### Table of density, maximum zone-centre phonon frequency without LO shift and volume per atom for crystals of space group P4/mmm

Listed here are 16 crystals of space group P4/mmm with their density, maximum zone-centre phonon frequency without LO shift and volume per atom. These are calculated values, obtained with MACE-MPA-0 in MACE, not measurements. The mean atomic mass needs no calculation of this kind, since it is fixed by the formula of each crystal.

| crystal | mean atomic mass (u) | density (g/cm³) | max. phonon at Γ, no LO shift (cm⁻¹) | volume per atom (Å³) |
|---|---|---|---|---|
| Pt6PbSb | 187 | 17.921 | 140.7 | 17.37 |
| Ti4Au3Ir | 122 | 12.114 | 228.4 | 16.70 |
| PtIrW6 | 186 | 19.813 | 116.2 | 15.61 |
| Co4CuPd | 68 | 7.486 | 301.9 | 15.00 |
| RbLaSn2O6 | 56 | 6.620 | 679.5 | 13.99 |
| Ba2NbCoO6 | 52 | 6.234 | 573.4 | 13.92 |
| ZnSnO2 | 54 | 6.498 | 176.6 | 13.81 |
| Fe2PdRu | 80 | 9.686 | 210.5 | 13.68 |
| CaHf2ZnO6 | 56 | 6.805 | 799.7 | 13.63 |
| Ca2TaRuO6 | 46 | 5.959 | 724.9 | 12.77 |
| Ca3Ti2SnO9 | 32 | 4.295 | 821.0 | 12.34 |
| Fe4Co3Pt | 74 | 10.055 | 257.6 | 12.29 |
| CaCuO2 | 34 | 4.654 | 564.5 | 12.10 |
| Mn6GaInC2 | 54 | 7.397 | 582.1 | 12.08 |
| TiCo6W | 73 | 10.369 | 273.6 | 11.72 |
| Ti2TaNbC4 | 52 | 8.070 | 666.5 | 10.74 |

The maximum zone-centre phonon frequency without LO shift and the mean atomic mass tend to run in opposite directions here. Where the maximum zone-centre phonon frequency without LO shift is higher, the mean atomic mass is mostly lower. CaHf2ZnO6 and CaCuO2 show an exception. The maximum zone-centre phonon frequency without LO shift is higher for CaHf2ZnO6 (799.7 cm⁻¹, against 564.5 cm⁻¹ for CaCuO2), yet the mean atomic mass of CaHf2ZnO6 is higher: 56 u against 34 u. Of the crystals listed, Ca3Ti2SnO9 has the highest maximum zone-centre phonon frequency without LO shift, at 821.0 cm⁻¹, and PtIrW6 has the lowest maximum zone-centre phonon frequency without LO shift, at 116.2 cm⁻¹. Of the crystals listed, 4 contain calcium. Their mean maximum zone-centre phonon frequency without LO shift is 727.5 cm⁻¹, while that of the others is 350.6 cm⁻¹.